### Calculated band gaps for crystals that contain germanium

Here we compare 14 crystals that contain germanium. We calculate their band gaps with PBEsol, using CP2K 2026.2. LDA supplies the relaxed structures on which these calculations rest. The mean atomic mass does not come from the calculations. It follows from the formula.

| crystal | band gap (eV) | mean atomic mass (u) |
|---|---|---|
| NiPtGe2 (Pmn2_1) | 0.00 | 99.76 |
| NiPdGe2 (P2_1/m) | 0.00 | 77.59 |
| Si4Ge3C (Cm) | 0.00 | 42.78 |
| WSiGe (Cm) | 0.00 | 94.85 |
| ZrNbGe2O6 (P4/mmm) | 0.00 | 42.54 |
| Ni4Si3Ge (Pm) | 0.00 | 48.96 |
| Ge5Te4S (Cm) | 0.34 | 90.56 |
| ZrTiGe2O6 (P4/mmm) | 1.14 | 38.03 |
| ZrGeO4 (Pmmn) | 1.35 | 37.98 |
| ZrHfGe2O6 (P4/mmm) | 1.45 | 51.10 |
| Ge5SnN8 (R-3m) | 1.60 | 42.42 |
| Sc2TiGeO6 (R3) | 1.67 | 30.64 |
| Li8GeO6 (P6_3cm) | 3.89 | 14.94 |
| SiGeO4 (P2_1) | 4.22 | 27.45 |

The 7 crystals that contain oxygen have a mean band gap of 1.96 eV, while the others average 0.28 eV. Crystals with a higher mean atomic mass mostly have a smaller band gap. Ge5Te4S and Si4Ge3C break the tendency. The mean atomic mass is higher for Ge5Te4S (90.56 u, against 42.78 u), while the band gap is larger for Ge5Te4S (0.34 eV, against 0.00 eV).

As a rule, PBEsol underestimates band gaps compared with measurement.